Crystals that contain copper and their calculated shear modulus, effective hole mass and bulk modulus

In the table below are the shear modulus, effective hole mass and bulk modulus of 7 crystals that contain copper. These values were not taken from elsewhere but calculated by us with PBE in Quantum ESPRESSO 7.5.

| crystal | structure | shear modulus (GPa) | hole mass (mₑ) | bulk modulus (GPa) |
|---|---|---|---|---|
| CuAgCl2 | R3m | 5.61 | 0.82 | 37.40 |
| ScAlCu2O4 | P-3m1 | 56.04 | 1.78 | 153.21 |
| Al2CuAgS4 | I-4 | 27.33 | 0.87 | 72.05 |
| CuI | zinc blende | 15.07 | 0.41 | 38.00 |
| VCu3Se3S | R3m | 22.16 | 0.60 | 36.16 |
| CuCl | zinc blende | 10.45 | 0.79 | 49.09 |
| VCu3SeS3 | R3m | 24.49 | 0.69 | 40.57 |

Among these crystals, ScAlCu2O4 has the highest bulk modulus, at 153.21 GPa, while VCu3Se3S has the lowest, at 36.16 GPa. On the whole, crystals with a larger effective hole mass also tend to have a higher bulk modulus, although the trend is not without exceptions. Against this trend, CuAgCl2 combines a larger effective hole mass than VCu3SeS3 (0.82 mₑ versus 0.69 mₑ) with a bulk modulus that is lower (37.40 GPa versus 40.57 GPa). Not all of the crystals considered here are necessarily accessible in practice, as calculations of this kind cannot show that, and some exist only on paper.